# Overview of mean nearest-neighbour distance and bulk modulus in crystals that contain gallium

This table collects 15 crystals that contain gallium. Their mean nearest-neighbour distance and bulk modulus were calculated with SevenNet at the SevenNet-0 level.

```
crystal             mean nearest-neighbour distance (Å)  bulk modulus (GPa)
Ga3InSb4 (Pm-3m)                                   2.95                46.6
Ga3In3Sb3AsP2 (Pm)                                 2.54                44.1
AlGa2SbAs2 (P3m1)                                  2.51                52.8
AlGa3SbAs3 (Pm)                                    2.51                53.0
Ga2In3P5 (R3m)                                     2.46                60.3
Al3GaSbAs2P (Pm)                                   2.46                64.6
Ga7As2P3N2 (Cm)                                    2.23                66.5
ScGa3N4 (Pm-3m)                                    2.18               221.7
Sc3Ga2N5 (C2/m)                                    2.14               208.4
Mn4AlGaC2 (P-6m2)                                  2.13               169.3
GaAgSn2O6 (R3)                                     2.07               138.8
Zn2Ga2CdGeO8 (Cm)                                  1.97               147.7
Al2Ga2SnO8 (C2/m)                                  1.89               144.5
AlGaFe2F10 (C2/m)                                  1.87                89.5
Ga2SiGeO7 (Cm)                                     1.72               127.1
```

As a rule of thumb for this set, the larger the mean nearest-neighbour distance, the lower the bulk modulus, with some exceptions. One exception is ScGa3N4. Its mean nearest-neighbour distance is larger than that of AlGaFe2F10 (2.18 Å against 1.87 Å), yet its bulk modulus is higher (221.7 GPa against 89.5 GPa). A further case is Sc3Ga2N5 compared with Ga2SiGeO7. Here Sc3Ga2N5 has the larger mean nearest-neighbour distance, 2.14 Å against 1.72 Å, and still its bulk modulus (208.4 GPa) is higher than that of Ga2SiGeO7 (127.1 GPa). If you sort by bulk modulus, ScGa3N4 comes out on top with 221.7 GPa, while Ga3In3Sb3AsP2 sits at the bottom with 44.1 GPa.